# Table: band gaps of crystals of space group R3m

Entries: 10 crystals of space group R3m. Columns: band gaps, as calculated with AM05 in SIESTA 5.4.2. These calculations use structures previously relaxed with PBEsol. Only the mean atomic mass is not computed here. It is derived from the formula. Whether every crystal here can actually be made is not settled by calculations of this kind. Some are known only on paper.

```
crystal  band gap (eV)  mean atomic mass (u)
GaCuTeS           0.15                    73
GeSiC2            0.28                    31
Al2O3             4.13                    20
Si7Ge             0.47                    34
KTaS3             0.15                    63
CuPtSeO           0.00                    88
NaMoSO            0.00                    42
MnCo3Ni           0.00                    58
KNbS3             0.17                    46
Co2NiCu           0.00                    60
```

In most cases a higher mean atomic mass comes with a smaller band gap. GaCuTeS and NaMoSO run against this: GaCuTeS has the higher mean atomic mass (73 u against 42 u), yet its band gap is larger, 0.15 eV against 0.00 eV. Mean band gap: 1.38 eV for the 3 crystals that contain oxygen, 0.17 eV for the rest.